Listed below are 12 films that contain oxygen with their band gap and electron affinity, as computed with PBEsol in GPAW. Before these calculations, the structures had been relaxed with HSE06.

```
crystal	crystal structure	film	band gap (eV)	electron affinity (eV)
ScVO4(101)	I4_1/a	13.2 Å	2.6	4.00
TiO2(101)	I4_1/amd	7.0 Å	2.7	4.92
ZrGe2O6(10-10)	P-31m	12.7 Å	2.8	4.37
TeO2(100)	P4_12_12	12.1 Å	2.9	2.44
GaHO2(010)	Pnma	5.9 Å	3.0	4.40
Li2O(311)	antifluorite	13.8 Å	3.0	1.23
TaGaO4(010)	P2/c	11.2 Å	3.0	4.50
HfGeO4(101)	I4_1/a	4.4 Å	3.4	3.65
HfO2(110)	P2_1/c	10.8 Å	3.9	2.14
SrTa2O6(11-20)	P-31m	5.3 Å	4.2	2.37
YTaO4(110)	C2/c	4.7 Å	4.4	2.05
BeO(101)	P4_2/mnm	7.0 Å	6.0	1.00
```

The largest and smallest values of the band gap are those of BeO(101) (6.0 eV) and ScVO4(101) (2.6 eV). The electron affinity tends to fall as the band gap rises across the table. Contrary to this tendency, the electron affinity of TaGaO4(010) (4.50 eV) is larger than that of ScVO4(101) (4.00 eV), even though the band gap of TaGaO4(010) (3.0 eV) is larger than that of ScVO4(101) (2.6 eV).